**Films that contain scandium compared by work function, band gap and mean nearest-neighbour distance**

Calculations with PBEsol in Quantum ESPRESSO supplied the work function, band gap and mean nearest-neighbour distance shown for the 12 films that contain scandium in this table.

| crystal | crystal structure | film | work function (eV) | band gap (eV) | mean nearest-neighbour distance (Å) |
|---|---|---|---|---|---|
| YSc2In3N6(100) | C2/m | 14.7 Å | 4.32 | 0.000 | 2.2022 |
| ScCd(110) | CsCl type | 9.9 Å | 3.93 | 0.000 | 2.9999 |
| ScInCu2(110) | Heusler | 8.9 Å | 4.03 | 0.000 | 2.6969 |
| Sc3AlN4(11-20) | R-3m | 4.7 Å | 3.43 | 0.000 | 2.0700 |
| Sc3CoC4(100) | Immm | 6.8 Å | 3.62 | 0.000 | 1.8117 |
| ScIn3(111) | Cu3Au type | 5.1 Å | 3.84 | 0.000 | 2.9979 |
| YSc2(11-20) | R-3m | 8.4 Å | 3.09 | 0.000 | 3.1408 |
| ScVB2(010) | P2_1/m | 4.6 Å | 3.70 | 0.000 | 1.9849 |
| Sc2Al(10-10) | – | 13 Å, Sc at the surface | 3.72 | 0.000 | 2.8485 |
| ScAg(110) | CsCl type | 4.8 Å | 3.65 | 0.000 | 2.7633 |
| ScGaInN3(11-20) | P3m1 | 7.9 Å | 4.34 | 0.000 | 2.1059 |
| Sc3Pb(100) | I4/mmm | 4.3 Å | 3.28 | 0.000 | 3.0156 |

The mean nearest-neighbour distance and the work function show no clear relation in this table.